Electron affinity and band gap of films with (11-20) faces

Values of electron affinity and band gap for 18 films with (11-20) faces. They were calculated in SIESTA with AM05.

```
crystal              crystal structure                    film  electron affinity (eV)  band gap (eV)
RbLaO2(11-20)                     R-3m                   5.6 Å                   0.360           1.97
LaLuO3(11-20)                     P3m1                   3.7 Å                   0.903           3.35
CsClO3(11-20)                      R3m                  12.7 Å                   1.270           4.91
SrMgTeSe(11-20)                    R3m                   6.5 Å                   2.001           2.04
LiTaO3(11-20)                      R-3                  10.5 Å                   2.823           4.10
AlN(11-20)                    wurtzite                   6.3 Å                   2.969           2.94
MgZnSe2(11-20)                    P3m1                   6.1 Å                   3.287           2.69
ZnCd2SeS2(11-20)                  P3m1                   4.1 Å                   3.340           2.50
ZnHgS2(11-20)                      R3m                   4.0 Å                   3.409           2.32
HgCdTe2(11-20)                    P3m1                   6.9 Å                   3.443           1.75
Zn3Cd2S5(11-20)                    R3m                   7.8 Å                   3.754           2.44
AlP(11-20)                    wurtzite                   7.7 Å                   3.896           1.80
Hg2TeS(11-20)                      R3m                   8.8 Å                   4.120           0.99
SbAs(11-20)                        R3m                  10.1 Å                   4.362           0.22
Cd2Si2AsP3(11-20)                    –  8 Å, As at the surface                   4.435           0.48
Cd3Hg3Te2Se4(11-20)                  –  7 Å, Se at the surface                   4.472           0.97
CdSiP2(11-20)                        –   8 Å, P at the surface                   4.540           0.49
Cd3Hg3Te2S4(11-20)                   –   7 Å, S at the surface                   4.764           0.75
```

The band gap mostly runs against the electron affinity. A larger electron affinity tends to mean a smaller band gap. Compare AlN(11-20) with RbLaO2(11-20). AlN(11-20) has the larger electron affinity (2.969 eV against 0.360 eV), but its band gap is larger (2.94 eV against 1.97 eV). MgZnSe2(11-20) and SrMgTeSe(11-20) also break the trend. MgZnSe2(11-20) has the larger electron affinity (3.287 eV against 2.001 eV), but its band gap of 2.69 eV is larger than the 2.04 eV of SrMgTeSe(11-20).